The values in the table come from PBEsol calculations in VASP and give the minimum optical phonon frequency, minimum direct gap and effective hole mass of 9 crystals that contain cadmium.

```
crystal,min. optical phonon at Γ (cm⁻¹),minimum direct gap (eV),hole mass (mₑ)
CaCdC2O6 (R-3),93.56,4.336,1.94
Be3CdSe3S (R3m),82.33,2.522,0.46
Be4CdSe3S2 (I-4m2),47.66,2.041,0.71
Ga2CdO4 (spinel),129.61,1.796,1.47
MgCdTeSe (Pmm2),44.53,1.149,0.29
MgCd2Te2S (I-4m2),37.83,1.077,0.27
Zn3CdTe4 (P3m1),26.98,0.887,0.23
ZnCd3Se2S2 (Cmm2),44.22,0.816,0.22
Zn2Cd2TeSe3 (P3m1),28.16,0.455,0.19
```

Ga2CdO4 has the highest minimum optical phonon frequency in the table, 129.61 cm⁻¹, and Zn3CdTe4 has the lowest, 26.98 cm⁻¹. Crystals with a higher minimum optical phonon frequency tend to have a larger effective hole mass as well, though the relation is not strict. Compared with Be4CdSe3S2, Be3CdSe3S has a higher minimum optical phonon frequency, 82.33 cm⁻¹ against 47.66 cm⁻¹, but an effective hole mass that is smaller, 0.46 mₑ against 0.71 mₑ. Averaged over the 4 crystals that contain tellurium, the minimum optical phonon frequency is 34.38 cm⁻¹, compared with 79.48 cm⁻¹ for the rest.